# Exercise: comparing minimum direct gap, electron affinity and ionisation energy across films with (100) faces

For this exercise, 10 films with (100) faces were calculated with MS2 in GPAW 26.7.0, and the table gives their minimum direct gap, electron affinity and ionisation energy. The atomic positions and cell shapes come from an earlier relaxation with PBEsol.

```json
[
  {"crystal": "LaCuTeO(100)", "crystal structure": "P4/nmm", "film": "8.3 Å", "minimum direct gap (eV)": 1.32, "electron affinity (eV)": 1.9, "ionisation energy (eV)": 3.11},
  {"crystal": "RbAuS(100)", "crystal structure": "–", "film": "10 Å, Au at the surface", "minimum direct gap (eV)": 2.25, "electron affinity (eV)": 2.1, "ionisation energy (eV)": 4.31},
  {"crystal": "Sc2O3(100)", "crystal structure": "C2/m", "film": "11.3 Å", "minimum direct gap (eV)": 4.22, "electron affinity (eV)": 2.4, "ionisation energy (eV)": 6.61},
  {"crystal": "Ga3AsP2(100)", "crystal structure": "I-4m2", "film": "3.9 Å", "minimum direct gap (eV)": 2.00, "electron affinity (eV)": 3.5, "ionisation energy (eV)": 5.47},
  {"crystal": "SiO2(100)", "crystal structure": "rutile", "film": "10.5 Å", "minimum direct gap (eV)": 5.26, "electron affinity (eV)": 3.6, "ionisation energy (eV)": 8.85},
  {"crystal": "GeTe(100)", "crystal structure": "–", "film": "12 Å, Ge at the surface", "minimum direct gap (eV)": 0.49, "electron affinity (eV)": 3.8, "ionisation energy (eV)": 4.25},
  {"crystal": "ZrTiO4(100)", "crystal structure": "C2/m", "film": "12.1 Å", "minimum direct gap (eV)": 3.54, "electron affinity (eV)": 4.0, "ionisation energy (eV)": 7.49},
  {"crystal": "Rb3Tl2AuS3(100)", "crystal structure": "–", "film": "10 Å, Tl at the surface", "minimum direct gap (eV)": 0.50, "electron affinity (eV)": 4.4, "ionisation energy (eV)": 4.61},
  {"crystal": "Al4GaP5(100)", "crystal structure": "I-4", "film": "13.0 Å", "minimum direct gap (eV)": 1.43, "electron affinity (eV)": 4.7, "ionisation energy (eV)": 5.74},
  {"crystal": "ZnO(100)", "crystal structure": "P4_2/mnm", "film": "11.0 Å", "minimum direct gap (eV)": 0.99, "electron affinity (eV)": 4.7, "ionisation energy (eV)": 5.69}
]
```

If we order the crystals by ionisation energy, the minimum direct gap mostly increases along the list as well. Not every pair follows this. Although ZnO(100) has a higher ionisation energy than RbAuS(100) (5.69 eV against 4.31 eV), its minimum direct gap is smaller (0.99 eV against 2.25 eV).

A mean minimum direct gap of 3.07 eV is found for the 5 crystals that contain oxygen, and one of 1.33 eV for the rest. The largest minimum direct gap in the table is that of SiO2(100), at 5.26 eV. At the other end stands GeTe(100), with 0.49 eV.